### Computed band gap, volume per atom and formation energy of crystals that contain gallium

The table lists band gap, volume per atom and formation energy for 8 crystals that contain gallium, all calculated with PBEsol in VASP 6.6.1.

| crystal | structure | band gap (eV) | volume per atom (Å³) | formation energy (eV/atom) |
|---|---|---|---|---|
| AlGa2InSb4 | P3m1 | 0.000 | 30.27 | -0.0759 |
| Ga2In2SbP3 | Cmm2 | 0.000 | 24.68 | -0.1807 |
| AlGaInAs3 | Cm | 0.516 | 24.46 | -0.3053 |
| Ga3InSb3As | P3m1 | 0.000 | 28.54 | -0.0960 |
| ScGa2N3 | P3m1 | 2.019 | 12.32 | -0.9253 |
| YGa3N4 | P-43m | 1.357 | 12.86 | -0.7162 |
| Ti2Ga | P6_3/mmc | 0.000 | 15.54 | -0.4457 |
| Ga3FeO6 | R3 | 0.588 | 9.84 | -1.7459 |

The 3 crystals that contain antimony have a mean band gap of 0.000 eV, against 0.896 eV for the rest. There is a general tendency for a larger band gap to come with a lower formation energy. Not every pair follows the tendency. The band gap of AlGaInAs3 is larger than that of Ti2Ga (0.516 eV versus 0.000 eV), while its formation energy of -0.3053 eV/atom is higher than the -0.4457 eV/atom of Ti2Ga.

Compared with measured band gaps, those from PBEsol are usually smaller.